# Computed density, volume per atom and density of states near the Fermi level for a set of crystals that contain bismuth

Listed in the table are the density, volume per atom and density of states near the Fermi level of 10 crystals that contain bismuth, computed with WC using the Quantum ESPRESSO code. Do not mistake the mean atomic mass for a computed property, because it comes straight from the formula of each crystal. Whether all of these crystals can be made is not something these calculations can answer. Some of them exist only on paper.

```
crystal           structure  density (g/cm³)  volume per atom (Å³)  DOS within 0.2 eV of the Fermi level (states/eV per atom)  mean atomic mass (u)
LaRu2BiO6               R32            8.880                  12.1                                                        0.6                  64.6
Si3Bi                 Im-3m            5.912                  20.6                                                        0.5                  73.3
PtBi              NiAs type           14.694                  22.8                                                        0.5                 202.0
CuAuSnBi               P3m1           11.199                  21.8                                                        0.4                 147.1
NiBiO3                 R-3c            9.609                  10.9                                                        0.4                  63.1
LaTi2BiO6               R32            7.440                  12.0                                                        0.4                  54.0
CuAuBiSb               P3m1           11.142                  22.0                                                        0.4                 147.8
NiBiO3     cubic perovskite            9.751                  10.8                                                        0.3                  63.1
GaBiN2               P4/mmm            9.340                  13.6                                                        0.3                  76.7
CuAgPdBi              F-43m           11.520                  17.5                                                        0.3                 121.7
```

- Of all the crystals in the table, PtBi has the highest density, at 14.694 g/cm³, and Si3Bi the lowest density, at 5.912 g/cm³.
- A higher mean atomic mass and a higher density tend to go together in these crystals, even if not every crystal fits the pattern.
- Look at Si3Bi and NiBiO3 (R-3c) to see that the rule is not strict: Si3Bi has a higher mean atomic mass (73.3 u against 63.1 u), but a lower density (5.912 g/cm³ against 9.609 g/cm³).
- Even with heavier atoms, Si3Bi ends up less dense than NiBiO3 (R-3c). Its volume per atom is 20.6 Å³, compared with 10.9 Å³ for NiBiO3 (R-3c). As density is the ratio of mean atomic mass to volume per atom, the larger volume of Si3Bi explains the result.
- CuAuBiSb and CuAgPdBi likewise do not follow this pattern. With 147.8 u, CuAuBiSb has a higher mean atomic mass than CuAgPdBi, which has 121.7 u, but the density of CuAuBiSb (11.142 g/cm³) is lower than that of CuAgPdBi (11.520 g/cm³).
- The lower density of CuAuBiSb compared with CuAgPdBi comes from the larger space its atoms occupy, 22.0 Å³ per atom against 17.5 Å³. This is enough to overcome the heavier atoms of CuAuBiSb, because density is simply mass per atom divided by volume per atom.